### Maximum shift of a host atom and defect formation energy of arsenic interstitials in crystals that contain phosphorus

Calculations with PBEsol in VASP were carried out for 12 arsenic interstitials in crystals that contain phosphorus, and the resulting maximum shift of a host atom and defect formation energy are tabulated below.

| crystal | crystal structure | defect | max. shift of a host atom (Å) | defect formation energy (eV) |
|---|---|---|---|---|
| AlIn4AsP4 | R3m | As interstitial, cell of 31 atoms | 1.105 | 2.12 |
| Al3In3AsP5 | P3m1 | As interstitial, cell of 37 atoms | 1.264 | 2.40 |
| Al3GaSbAs2P | Pm | As interstitial, cell of 33 atoms | 0.779 | 2.45 |
| In4As3P | P-43m | As interstitial, cell of 33 atoms | 1.150 | 2.56 |
| AlInAsP | R3m | As interstitial, −1.5% biaxial strain in the (0001) plane, cell of 29 atoms | 1.157 | 2.56 |
| Ga2In2As3P | R3m | As interstitial, cell of 33 atoms | 1.412 | 2.57 |
| In3As2P | I-4m2 | As interstitial, −1.5% biaxial strain in the (001) plane, cell of 31 atoms | 1.120 | 2.64 |
| Al2AsP | R3m | As interstitial, cell of 29 atoms | 1.078 | 3.16 |
| Al4As3P | P-43m | As interstitial, cell of 65 atoms | 0.826 | 3.22 |
| Al4AsP3 | P-43m | As interstitial, cell of 33 atoms | 1.075 | 3.51 |
| Al2Ga2AsP3 | Pm | As interstitial, cell of 33 atoms | 0.874 | 3.71 |
| Ga2AsP | R3m | As interstitial, cell of 33 atoms | 1.620 | 3.81 |

No systematic connection between the maximum shift of a host atom and the defect formation energy can be made out from the values listed. The 6 crystals that contain indium have a mean defect formation energy of 2.48 eV, the others one of 3.31 eV. Among the crystals listed, the defect formation energy is highest for the As interstitial in Ga2AsP at 3.81 eV and lowest for the As interstitial in AlIn4AsP4 at 2.12 eV. The energies listed are for neutral defects. Atoms are taken as exchanged with the pure elements.